Table of volume per atom and net spin moment per atom for crystals of space group Pmn2_1

The volume per atom and net spin moment per atom of 10 crystals of space group Pmn2_1 were calculated with PBEsol in the unnamed code and are tabulated below.

```
crystal     volume per atom (Å³)  net moment per atom (μB)
CuSO4                     10.990                       0.1
TiVO4                     10.869                       0.2
NbVO4                     11.797                       0.3
Mn2PtRuAs2                14.485                       1.1
VWO5                      12.591                       0.1
NbMnGa2                   14.526                       0.5
TiMnO4                    10.539                       0.5
VCrO4                     10.356                       0.5
TaVO4                     10.929                       0.3
GdYSc2O6                  12.175                       0.7
```

VCrO4 has the smallest volume per atom (10.356 Å³), and NbMnGa2 the largest (14.526 Å³). The net spin moment per atom of these crystals shows no clear dependence on their volume per atom. The volume per atom of Mn2PtRuAs2 (14.485 Å³) is close to that of NbMnGa2 (14.526 Å³), while the net spin moment per atom is 1.1 μB and 0.5 μB respectively.